### Net spin moment per atom and degree of spin polarisation near the Fermi level of crystals that contain oxygen

The following table contains calculated values of the net spin moment per atom and degree of spin polarisation near the Fermi level for 9 crystals that contain oxygen. The calculations were carried out in the unnamed code with r2SCAN+rVV10. The structures used here were obtained beforehand by relaxation with PBE. Unlike the other columns, the mean atomic mass was not calculated but derived from the formula.

| crystal | mean atomic mass (u) | net moment per atom (μB) | degree of spin polarisation (%) |
|---|---|---|---|
| SrFe2SnO6 (P4/mmm) | 41.4 | 0.77 | 26 |
| LaYFe2O6 (P4/mmm) | 43.5 | 0.76 | 48 |
| SrZrFe2O6 (P4/mmm) | 38.7 | 0.74 | 58 |
| VMnB2O6 (R-3) | 22.3 | 0.60 | 100 |
| BaSrRu2O6 (I-42m) | 52.3 | 0.41 | 76 |
| FeSnBi2O6 (Cm) | 68.9 | 0.40 | 67 |
| SrRu2PbO6 (I-42m) | 59.3 | 0.40 | 79 |
| SrCaRu2O6 (I-42m) | 42.6 | 0.40 | 96 |
| Be3CuO4 (Amm2) | 19.3 | 0.12 | 100 |

The 4 crystals that contain iron have a mean degree of spin polarisation near the Fermi level of 50 %, the others one of 90 %. For most entries, a larger net spin moment per atom is accompanied by a lower degree of spin polarisation near the Fermi level. VMnB2O6 and FeSnBi2O6 run against this tendency. Although VMnB2O6 has the larger net spin moment per atom (0.60 μB, compared with 0.40 μB for FeSnBi2O6), its degree of spin polarisation near the Fermi level of 100 % is higher than the 67 % of FeSnBi2O6.